**Crystals of the Cu3Au type: density, shear modulus and bulk modulus**

For 16 crystals of the Cu3Au type I calculated density, shear modulus and bulk modulus with r2SCAN. The runs were done in GPAW 26.7.0, and the results are in the table.

| crystal | density (g/cm³) | shear modulus (GPa) | bulk modulus (GPa) |
|---|---|---|---|
| CaPb3 | 9.3 | 17.0 | 41.82 |
| YTl3 | 11.1 | 18.3 | 55.76 |
| YSn3 | 7.1 | 19.6 | 63.74 |
| AgAu3 | 16.4 | 24.8 | 140.46 |
| Au3Pd | 16.9 | 25.1 | 159.77 |
| LiAu3 | 15.0 | 27.0 | 115.35 |
| YIn3 | 7.4 | 29.0 | 61.94 |
| MnAg3 | 9.2 | 31.0 | 100.42 |
| YGa3 | 6.5 | 43.6 | 74.73 |
| AuPt3 | 20.3 | 53.0 | 234.61 |
| YPd3 | 9.8 | 58.2 | 137.64 |
| LuPd3 | 12.3 | 62.2 | 149.93 |
| YAl3 | 3.7 | 68.7 | 81.55 |
| MnPt3 | 17.6 | 90.1 | 222.48 |
| FeNi3 | 8.8 | 108.0 | 212.22 |
| Ru3W | 14.3 | 175.4 | 326.46 |

The shear modulus of Ru3W is the highest in the set (175.4 GPa), and that of CaPb3 is the lowest (17.0 GPa). There is a positive tendency between shear modulus and bulk modulus. Where the shear modulus is higher, the bulk modulus is mostly higher too. The tendency breaks for YAl3 and Au3Pd. Although the shear modulus of YAl3 (68.7 GPa) is higher than that of Au3Pd (25.1 GPa), the bulk modulus of YAl3 (81.55 GPa) is lower than that of Au3Pd (159.77 GPa). Shear modulus decreases steadily down the group: YAl3 68.7 GPa, YGa3 43.6 GPa, YIn3 29.0 GPa, YTl3 18.3 GPa.